A table of mean nearest-neighbour distance and shear modulus for crystals that contain oxygen

For 13 crystals that contain oxygen, the mean nearest-neighbour distance and shear modulus were calculated with MACE-MPA-0 in MACE 0.3.16, and the table gathers the results.

```
crystal    structure  mean nearest-neighbour distance (Å)  shear modulus (GPa)
SrEuTi2O6     P4/mmm                               2.1321                  105
NbAlO4          Cmmm                               1.9578                   99
RbKSb2O6      P4/mmm                               2.1945                   95
CsNaNb2O6     P4/mmm                               2.2111                   94
NbFeO4          Cmmm                               2.0104                   86
KSrNb2O6      P4/mmm                               2.1992                   85
Hf2SnPbO6     P4/mmm                               2.2442                   77
Zr7Pb2O16        R-3                               2.1541                   71
BaCaTa2O6     P4/mmm                               2.1908                   60
Th2SiGeO8      I-4m2                               1.8275                   58
ScFeBi2O6        R-3                               2.1479                   52
MgMnRh4O8      F-43m                               2.0589                   36
MgZnCdO3        Imm2                               2.0401                   31
```

Of all the crystals listed, Hf2SnPbO6 has the largest mean nearest-neighbour distance (2.2442 Å) and Th2SiGeO8 the smallest mean nearest-neighbour distance (1.8275 Å). In this table, shear modulus and mean nearest-neighbour distance show no clear relation.